Here 9 crystals of space group Pnma are listed with volume per atom and density of states near the Fermi level. These values were calculated in Quantum ESPRESSO 7.5 with LDA. The column of mean atomic mass needs no calculation. The formula fixes it.

```
crystal,volume per atom (Å³),DOS within 0.2 eV of the Fermi level (states/eV per atom),mean atomic mass (u)
TiB,10.2,0.50,29
FeB,7.5,0.81,33
TiSi,14.1,0.29,38
NiSi,11.5,0.26,43
CoSi,11.0,0.55,44
MnAs,13.2,0.54,65
PdSi,14.3,0.27,67
LaSi,24.2,0.87,83
LaCu,22.4,0.69,101
```

Of the crystals in the table, LaSi has the largest volume per atom, at 24.2 Å³. The smallest volume per atom belongs to FeB, at 7.5 Å³. The volume per atom and the mean atomic mass tend to rise together in this table. The tendency fails for TiSi and CoSi. The volume per atom is 14.1 Å³ for TiSi and 11.0 Å³ for CoSi. The mean atomic mass is 38 u for TiSi and 44 u for CoSi, so that of TiSi is lower. The volume per atom hardly separates TiSi (14.1 Å³) from PdSi (14.3 Å³). The mean atomic mass does, at 38 u against 67 u.